The table below lists the volume per atom and net spin moment per atom of 16 crystals that contain titanium, all calculated with PBE+U in VASP.

<table>
<tr><th>crystal</th><th>volume per atom (Å³)</th><th>net moment per atom (μB)</th></tr>
<tr><td>NaTiCoO4 (Pnma)</td><td>10.53</td><td>0.00</td></tr>
<tr><td>Li2Ti3CoO8 (R-3m)</td><td>10.81</td><td>0.00</td></tr>
<tr><td>LiTiVO4 (C2/m)</td><td>10.86</td><td>0.00</td></tr>
<tr><td>Ti3VO6 (Cmmm)</td><td>11.25</td><td>0.00</td></tr>
<tr><td>NaTiMnO4 (Pnma)</td><td>11.35</td><td>0.00</td></tr>
<tr><td>Ca2TiVO6 (P-1)</td><td>11.41</td><td>0.00</td></tr>
<tr><td>LiTiMnF6 (P321)</td><td>12.02</td><td>0.44</td></tr>
<tr><td>NaTiNiF6 (P321)</td><td>12.28</td><td>0.11</td></tr>
<tr><td>Na2Ti4Cr2O13 (C2/m)</td><td>12.29</td><td>0.19</td></tr>
<tr><td>BaTi2V2O9 (Pmmn)</td><td>12.70</td><td>0.14</td></tr>
<tr><td>Eu4Ti3O10 (I4/mmm)</td><td>12.92</td><td>1.65</td></tr>
<tr><td>Na2TiMnF8 (I-4)</td><td>13.01</td><td>0.42</td></tr>
<tr><td>Ba3Ti4V2O15 (C2)</td><td>13.16</td><td>0.08</td></tr>
<tr><td>NaTi2CoO6 (P4mm)</td><td>13.56</td><td>0.20</td></tr>
<tr><td>Na6TiVO7 (Pc)</td><td>15.24</td><td>0.07</td></tr>
<tr><td>TiCrTl4O6 (C2/c)</td><td>16.09</td><td>0.25</td></tr>
</table>

If you sort the crystals by volume per atom, the net spin moment per atom generally climbs along with it, if not at every single step. Not all crystals follow this pattern. The volume per atom is larger for Na6TiVO7 (15.24 Å³) than for LiTiMnF6 (12.02 Å³), whereas the net spin moment per atom of Na6TiVO7 (0.07 μB) is smaller than that of LiTiMnF6 (0.44 μB). BaTi2V2O9 and Eu4Ti3O10 have nearly the same volume per atom (12.70 Å³ and 12.92 Å³), but their net spin moment per atom differs clearly (0.14 μB against 1.65 μB).